For 15 films that contain silicon we calculated the work function and mean nearest-neighbour distance with r2SCAN in the unnamed plane-wave code, and the results are in the table below.

```
crystal             crystal structure                     film  work function (eV)  mean nearest-neighbour distance (Å)
CoNi2Si6(100)                  I4/mmm                    7.6 Å               5.002                                2.298
HfCoNiSi2(010)                   C2/m                    3.7 Å               4.755                                2.299
NiPdSiGe(001)                    P2_1                   16.7 Å               4.523                                2.359
RuSi(001)                       P2_13                   16.6 Å               4.653                                2.385
Pt2Si3(0001)                 P6_3/mmc                   18.1 Å               4.281                                2.439
Pd2Ir7Ru5Si14(110)                  –  15 Å, Pd at the surface               4.913                                2.448
TiSi(001)                        Pnma                    7.4 Å               4.109                                2.449
VMo3Si2Ge2(100)                     –   10 Å, V at the surface               4.172                                2.487
ZrTiSi4(010)                     Amm2                    9.0 Å               4.430                                2.498
TiMo2Si6(001)                    C222                   13.0 Å               4.294                                2.499
ThCu2Si2(100)                  I4/mmm                    6.1 Å               4.229                                2.502
Mo2SiGe(100)                        –  10 Å, Mo at the surface               4.301                                2.503
ThRhSi3(100)                     I4mm                    8.5 Å               3.859                                2.505
Sc2AlSi2(100)                  P4/mbm                   19.6 Å               3.567                                2.549
Ti2SiGe(010)                        –   7 Å, Ge at the surface               4.021                                2.628
```

In terms of mean nearest-neighbour distance, CoNi2Si6(100) sits at the low end with 2.298 Å and Ti2SiGe(010) at the high end with 2.628 Å. There is a rough trend that the mean nearest-neighbour distance is smaller where the work function is larger.

Mo2SiGe(100) and TiSi(001) do not follow this. The work function of Mo2SiGe(100) is larger (4.301 eV versus 4.109 eV), but its mean nearest-neighbour distance of 2.503 Å is larger than the 2.449 Å of TiSi(001). The same happens with Pd2Ir7Ru5Si14(110) and NiPdSiGe(001). Of the two, Pd2Ir7Ru5Si14(110) has the larger work function (4.913 eV vs. 4.523 eV), while its mean nearest-neighbour distance (2.448 Å) is larger than that of NiPdSiGe(001) (2.359 Å).